## Mean nearest-neighbour distance and band gap of films that contain zinc

The table below lists the mean nearest-neighbour distance and band gap of 10 films that contain zinc, all calculated with PBE in Quantum ESPRESSO.

```
crystal           crystal structure    film  mean nearest-neighbour distance (Å)  band gap (eV)
CaZnCd(010)                    Ima2   4.0 Å                               2.8149            0.0
ZnCd(11-20)                 WC type   8.7 Å                               2.7406            0.0
ZnNi(110)                    P4/mmm   3.8 Å                               2.4523            0.0
ZnCd2Se2S(010)                   Cm   8.4 Å                               2.4381            1.6
Zn5Te2SeS2(010)                Imm2   6.2 Å                               2.4379            1.4
ZnCd2SeS2(11-20)               P3m1   6.2 Å                               2.4302            1.7
Zn2SeS(11-20)                  P3m1   5.9 Å                               2.3330            2.5
MgZnO2(110)                  P4/mmm   6.4 Å                               2.1326            1.1
Mg3Zn2O5(110)                I4/mmm   8.6 Å                               2.1212            2.1
Mg5ZnO6(100)                   C2/m  13.6 Å                               2.0754            1.7
```

A larger band gap mostly comes with a smaller mean nearest-neighbour distance in this table, though not in every case. Counterexample: Zn2SeS(11-20), band gap 2.5 eV, mean nearest-neighbour distance 2.3330 Å, against Mg5ZnO6(100), band gap 1.7 eV, mean nearest-neighbour distance 2.0754 Å. The band gap is larger for Zn2SeS(11-20), the mean nearest-neighbour distance larger. Likewise, the band gap of ZnCd2Se2S(010) (1.6 eV) is larger than that of MgZnO2(110) (1.1 eV), yet the mean nearest-neighbour distance of ZnCd2Se2S(010) is larger, at 2.4381 Å against 2.1326 Å. For mean nearest-neighbour distance, the extremes are CaZnCd(010) (2.8149 Å), with the largest value, and Mg5ZnO6(100) (2.0754 Å), with the smallest value.